A table of minimum optical phonon frequency, shear modulus and density for crystals of space group Cm

The table below lists the minimum optical phonon frequency, shear modulus and density of 9 crystals of space group Cm, all calculated with SevenNet-0 in SevenNet.

| crystal | min. optical phonon at Γ (cm⁻¹) | shear modulus (GPa) | density (g/cm³) |
|---|---|---|---|
| Hg5Te3Se2 | 15 | 8 | 7.4 |
| K4AgAuBiSb | 31 | 6 | 4.6 |
| Ga4InSb4P | 40 | 17 | 5.2 |
| WMo7N8 | 68 | 138 | 9.8 |
| Hf8C3N3 | 73 | 87 | 12.9 |
| CaMg2CdO4 | 89 | 26 | 3.7 |
| Ti6TaVC4 | 123 | 67 | 6.0 |
| Sc3FeBC3 | 151 | 53 | 4.2 |
| AlWB3 | 178 | 79 | 7.9 |

The shear modulus ranges from 6 GPa for K4AgAuBiSb up to 138 GPa for WMo7N8. If we order the crystals by density, the shear modulus mostly increases along the list, so a higher density tends to come with a higher shear modulus. Hg5Te3Se2 and Sc3FeBC3 go against this tendency. Hg5Te3Se2 has the higher density (7.4 g/cm³ against 4.2 g/cm³), yet its shear modulus is lower: 8 GPa against 53 GPa.